The density of states near the Fermi level, mean nearest-neighbour distance and density given here for 17 crystals that contain ruthenium are computed values. They come from SCAN calculations carried out with VASP 6.6.1. The mean atomic mass is not a calculated result. It follows directly from the chemical formula.

| crystal | structure | DOS within 0.2 eV of the Fermi level (states/eV per atom) | mean atomic mass (u) | mean nearest-neighbour distance (Å) | density (g/cm³) |
|---|---|---|---|---|---|
| Hf2RuWN4 | Pmmm | 0.44 | 87.2 | 2.1915 | 13.59 |
| ZrRu3C | Pm-3m | 0.27 | 81.3 | 2.1962 | 10.11 |
| ZrHf2RuN4 | Pmmm | 0.33 | 75.7 | 2.2087 | 11.24 |
| NiRuSi4 | R-3m | 0.33 | 45.4 | 2.3458 | 5.46 |
| Fe7Ru | P-6m2 | 1.05 | 61.5 | 2.3957 | 9.94 |
| CoRuSi2 | P4/mmm | 0.40 | 54.0 | 2.4220 | 7.98 |
| ZrNiRuSi2 | I-4m2 | 0.43 | 61.4 | 2.4308 | 7.14 |
| ZrPtRuSi2 | I-4m2 | 0.33 | 88.7 | 2.4654 | 9.65 |
| Al4Ir2Ru2Mo | P3m1 | 0.70 | 87.8 | 2.4717 | 8.87 |
| Al2Ru3Mo3 | R32 | 0.69 | 80.6 | 2.4822 | 9.36 |
| Al3NiIrRu | P3m1 | 0.42 | 72.2 | 2.5122 | 9.53 |
| NiIrRu2 | P-6m2 | 0.91 | 113.3 | 2.5596 | 14.83 |
| TaCo2Ru | P4/mmm | 0.85 | 100.0 | 2.6046 | 13.27 |
| NiPt2Ru | P4/mmm | 1.36 | 137.5 | 2.6499 | 17.15 |
| Ru2WMo | P4/mmm | 0.93 | 120.5 | 2.7108 | 13.97 |
| AgRu | WC type | 0.76 | 104.5 | 2.7164 | 11.31 |
| RuSn2 | I4/mcm | 0.60 | 112.8 | 2.7716 | 9.74 |

The density of NiPt2Ru is the highest in this set, at 17.15 g/cm³. At the other end, NiRuSi4 has a density of 5.46 g/cm³. There is a tendency for mean atomic mass and density to move in the same direction. Crystals with a higher mean atomic mass mostly show a higher density. Al4Ir2Ru2Mo and Fe7Ru run against this trend. Al4Ir2Ru2Mo has the higher mean atomic mass (87.8 u against 61.5 u). Yet its density is lower, at 8.87 g/cm³ against 9.94 g/cm³. Despite heavier atoms, Al4Ir2Ru2Mo is less dense than Fe7Ru. The larger volume per atom of Al4Ir2Ru2Mo is the cause. It amounts to 16.44 Å³, against 10.27 Å³ for Fe7Ru, and density is mean atomic mass over volume per atom. In mean atomic mass, NiIrRu2 and RuSn2 are almost the same, with 113.3 u and 112.8 u. In density, they differ markedly, with 14.83 g/cm³ and 9.74 g/cm³. 4 crystals in the table contain silicon. Their mean density is 7.56 g/cm³. The remaining crystals average 11.76 g/cm³.